Table of density and volume per atom for elemental crystals

Below are 8 elemental crystals with their density and volume per atom. All values are calculated, with rSCAN in VASP 6.6.1.

```
crystal       density (g/cm³)  volume per atom (Å³)
Sb (I4/mmm)              7.28                  27.8
Ge (Cmmm)                6.45                  18.7
Ge (Cmcm)                6.43                  18.8
Re (fcc)                20.98                  14.7
Sn (diamond)             5.55                  35.5
Rh (hcp)                12.39                  13.8
Ca (Pm-3m)               1.51                  44.0
Fe (bcc)                 7.93                  11.7
```

Crystals with a higher density mostly have a smaller volume per atom. One deviation concerns Re and Fe: with 20.98 g/cm³ against 7.93 g/cm³, Re has the higher density, yet its volume per atom, 14.7 Å³, is larger than the 11.7 Å³ of Fe. The higher density of Re comes from the heavier atoms: a mean atomic mass of 186.21 u for Re against 55.84 u for Fe. This more than makes up for the larger volume per atom of Re. The volume per atom ranges from 11.7 Å³ for Fe to 44.0 Å³ for Ca.